The table lists 10 films with (11-20) faces with their electron affinity, band gap and ionisation energy. All values come from HSE06 calculations run in VASP 6.6.1. The atoms were not relaxed in these runs. That step had been done before, with PBE.

```
crystal           crystal structure             film  electron affinity (eV)  band gap (eV)  ionisation energy (eV)
K4ZnP2(11-20)                  R-3m            8.5 Å                   2.244          0.794                     3.0
SiGe5(11-20)                   P3m1  8.1 Å, H-capped                   3.239          1.702                     4.9
AlBSbAs(11-20)                  R3m            3.9 Å                   3.752          1.960                     5.7
In2PN(11-20)                   P3m1            3.9 Å                   3.500          2.428                     5.9
MgCd2Te3(11-20)                P3m1            9.3 Å                   3.545          2.460                     6.0
ZnHg2SeS2(11-20)               P3m1            4.2 Å                   3.880          2.446                     6.3
Cd2SeS(11-20)                   R3m            4.3 Å                   3.549          2.918                     6.5
CuAgCl2(11-20)                 P3m1            5.9 Å                   3.640          3.143                     6.8
KCaCO3F(11-20)                P-6m2           12.9 Å                   1.508          5.510                     7.0
ZnBeO2(11-20)                  P3m1            5.9 Å                   3.066          4.231                     7.3
```

KCaCO3F(11-20) has the largest band gap here, 5.510 eV. K4ZnP2(11-20) has the smallest, 0.794 eV. The band gap and the ionisation energy tend to move together. A larger band gap usually comes with a higher ionisation energy. There can be exceptions. Compare MgCd2Te3(11-20) with ZnHg2SeS2(11-20). The band gap is 2.460 eV for MgCd2Te3(11-20) and 2.446 eV for ZnHg2SeS2(11-20). The ionisation energy is 6.0 eV for MgCd2Te3(11-20) and 6.3 eV for ZnHg2SeS2(11-20). So here the trend breaks, since the ionisation energy of MgCd2Te3(11-20) is lower.